For 10 crystals of space group P-6m2, the table gives the maximum atomic spin moments as calculated with LDA (VWN) in FLEUR MaX-R8.1. Before these calculations, the structures had been relaxed with another method, PBEsol. Only the formula is needed for the mean atomic mass, so it does not depend on the calculations.

```
crystal       mean atomic mass (u)  max. spin moment of an atom (μB)
NaMg14V                         26                             2.533
LuFe6Si3Ge3                     62                             1.104
Fe6NiAg                         63                             1.531
YFeNi3Cu                        64                             2.260
InCo3NiCu3                      68                             1.368
Y2Fe2Ni6CuPt                    75                             2.494
Co3NiCu3Hg                      78                             1.493
CoNi4Pd5                        83                             1.925
YFeNi3Pt                        86                             2.490
NiAgIr6                        165                             0.002
```

NaMg14V has the largest maximum atomic spin moment in the table, 2.533 μB, and NiAgIr6 the smallest, 0.002 μB. For these crystals, the mean atomic mass does not follow the maximum atomic spin moment in any clear way. The 3 crystals that contain yttrium have a mean maximum atomic spin moment of 2.415 μB. For the others, the mean is 1.422 μB. Although NaMg14V and YFeNi3Pt match closely in maximum atomic spin moment, at 2.533 μB and 2.490 μB, their mean atomic mass is clearly different, 26 u against 86 u.